**Table of shortest interatomic distances for crystals of space group Pnma**

We calculated the shortest interatomic distances of 7 crystals of space group Pnma with r2SCAN, using the unnamed plane-wave code, and list them in the following table. Mean atomic masses follow directly from the formulas and are not calculation results.

```
crystal  mean atomic mass (u)  shortest distance (Å)
NiSi                     43.4                   2.26
PtGe                    133.9                   2.48
ZrGe                     81.9                   2.65
PdGe                     89.5                   2.50
Rh2Ge                    92.8                   2.47
Ru2Si                    76.7                   2.44
NiGe                     65.7                   2.32
```

- Values of shortest interatomic distance range from 2.26 Å for NiSi to 2.65 Å for ZrGe.
- Across the table, a higher mean atomic mass and a larger shortest interatomic distance generally occur together.
- PtGe runs against this trend: its mean atomic mass is higher than that of ZrGe (133.9 u against 81.9 u), yet its shortest interatomic distance is smaller (2.48 Å against 2.65 Å).
- Here the shortest interatomic distance does not rise or fall monotonically along the group: NiGe 2.32 Å, PdGe 2.50 Å, PtGe 2.48 Å.